# Results for point defects in crystals that contain sulfur: calculated change in volume per atom and distance to the site's neighbours

Calculations with MACE-MPA-0+D3(BJ) in MACE provided the change in volume per atom and distance to the site's neighbours of 11 point defects in crystals that contain sulfur, which are presented in the following table.

| crystal | crystal structure | defect | change in volume (%) | mean distance to neighbours (Å) |
|---|---|---|---|---|
| Mg7SeS6 | Imm2 | 8.33% Sb | 3.29 | 2.7282 |
| HgS | P3_221 | Bi-doped, cell of 24 atoms | 2.59 | 2.7346 |
| GeS2 | Ibam | Al-doped, cell of 36 atoms | 0.75 | 2.2715 |
| In4Te2SeS | P3m1 | Sb-doped, cell of 32 atoms | 0.73 | 2.8035 |
| HfSnS4 | P3m1 | P-doped, cell of 24 atoms | 0.12 | 2.5183 |
| Mg3Zn3Se4S2 | P-4m2 | 8.33% Fe | -0.23 | 2.3927 |
| Mo4Se7S | R3m | As-doped, cell of 24 atoms | -0.27 | 2.5392 |
| Mg6ZnS7 | R-3m | 5.56% Al | -0.59 | 2.4461 |
| GaInSeS | P-6m2 | Cl-doped, cell of 32 atoms | -0.63 | 2.5189 |
| Zn3HgTe2S2 | Cm | 25% Br | -1.50 | 2.7304 |
| Sn3Se4S2 | P-3m1 | 25% P | -2.61 | 2.5948 |

Of all entries, Sb-doped In4Te2SeS has the largest distance to the site's neighbours and Al-doped GeS2 the smallest distance to the site's neighbours, at 2.8035 Å and 2.2715 Å respectively. For the crystals listed, distance to the site's neighbours and change in volume per atom appear to be unrelated, at least in any clear way. Bi-doped HgS and Zn3HgTe2S2 with 25% Br have nearly the same distance to the site's neighbours (2.7346 Å and 2.7304 Å), yet their change in volume per atom values differ clearly, at 2.59 % against -1.50 %.